Formation energy and minimum direct gap of crystals of two elements

The table lists the formation energy and minimum direct gap of 14 crystals of two elements, calculated with r2SCAN+D3(BJ) in GPAW 26.7.0. The mean atomic mass is not a result of the calculations. It follows directly from the formula.

| crystal | structure | formation energy (eV/atom) | mean atomic mass (u) | minimum direct gap (eV) |
|---|---|---|---|---|
| ZrSe3 | P2_1/m | -1.26 | 82.0 | 0.905 |
| ZrSe2 | CdI2 type | -1.59 | 83.1 | 1.324 |
| SrO | rock salt | -3.03 | 51.8 | 3.915 |
| BeTe | zinc blende | -0.45 | 68.3 | 4.019 |
| LiCl | zinc blende | -2.10 | 21.2 | 6.781 |
| PbO | Pbcm | -1.26 | 111.6 | 2.718 |
| AlAs | zinc blende | -0.61 | 51.0 | 2.733 |
| CdSe | NiAs type | -0.63 | 95.7 | 0.640 |
| Sb2Te3 | Pnma | -0.10 | 125.3 | 0.725 |
| AsCl3 | P2_12_12_1 | -0.88 | 45.3 | 4.491 |
| Te3Cl2 | P2_1/c | -0.41 | 90.7 | 1.586 |
| Mg2Pb | antifluorite | -0.19 | 85.3 | 0.860 |
| As2S3 | P2_1/c | -0.24 | 49.2 | 2.351 |
| AlSb | zinc blende | -0.24 | 74.4 | 2.196 |

In most cases, a crystal with a larger minimum direct gap has a lower mean atomic mass. Against this tendency, PbO has a larger minimum direct gap than ZrSe3 (2.718 eV against 0.905 eV) and still a higher mean atomic mass (111.6 u against 82.0 u).